**Formation energy, volume per atom and net spin moment per atom of crystals of three elements**

We report the formation energy, volume per atom and net spin moment per atom of 17 crystals of three elements, calculated at the PBE+U level with VASP 6.6.1.

```
crystal   structure  formation energy (eV/atom)  volume per atom (Å³)  net moment per atom (μB)
Ca5Mn4O9         Cm                      -2.707                  12.8                       0.0
Mg4MnO6        R-3c                      -2.553                  10.4                       0.0
SrCr4O8        R-3m                      -2.356                  13.9                       0.8
V4TlO8           P1                      -2.343                  12.1                       0.0
V4Cr2O13       Fmmm                      -2.209                  11.9                       0.3
Fe3B2O6        Pnnm                      -2.154                  10.3                       0.0
BaMn7O12       Im-3                      -2.105                  10.9                       1.4
SrMn3O7        Pmmn                      -1.860                  13.8                       0.0
Cr2Pb3O6       R-3c                      -1.754                  14.8                       0.0
Ni2Te2O9       Fdd2                      -1.039                  12.8                       0.2
CdCo3O4        R-3c                      -1.021                  11.6                       0.0
GdPd9P5    P6_3/mmc                      -0.488                  17.0                       0.5
GdCd4Pd        Cmcm                      -0.328                  23.2                       1.2
GdAl8Cu4     I4/mmm                      -0.303                  15.5                       0.0
EuNi9Sn2     P4/mbm                      -0.146                  13.9                       0.5
EuTlCo         Pnma                       0.111                  23.6                       2.1
Gd6Ti2B5       R-3m                       0.138                  21.9                       3.6
```

In this set, the volume per atom spans 10.3 Å³ (Fe3B2O6) to 23.6 Å³ (EuTlCo). Crystals with a larger volume per atom tend to have a higher formation energy as well. Compare SrCr4O8 and CdCo3O4: the volume per atom is larger for SrCr4O8 (13.9 Å³ against 11.6 Å³), while the formation energy of SrCr4O8 is lower (-2.356 eV/atom against -1.021 eV/atom).